### Band gaps across crystals that contain sulfur

The table below collects the band gaps for 9 crystals that contain sulfur, computed with HSEsol in the unnamed code. For the structures, we used ones already relaxed with PBE, a separate method from the one used here. As for the mean atomic mass, that's read straight off the formula rather than computed.

```
crystal,structure,mean atomic mass (u),band gap (eV)
Pd4Te3S5,R3,80.73,0.0
BaZrS3,P6_3/mmc,64.95,0.6
In2HgS4,P-42m,79.78,1.8
PbS,rock salt,119.63,0.8
Sc2HgS4,P-42m,59.82,2.3
Ba3Zr2S7,I4/mmm,68.24,1.2
NiBiSO2,P4mm,66.35,0.0
SnPb3Se2S2,Pmmm,120.30,0.2
Au2BiSbS4,Cc,106.61,1.9
```

Sorting these crystals by band gap tells us nothing clear about their mean atomic mass.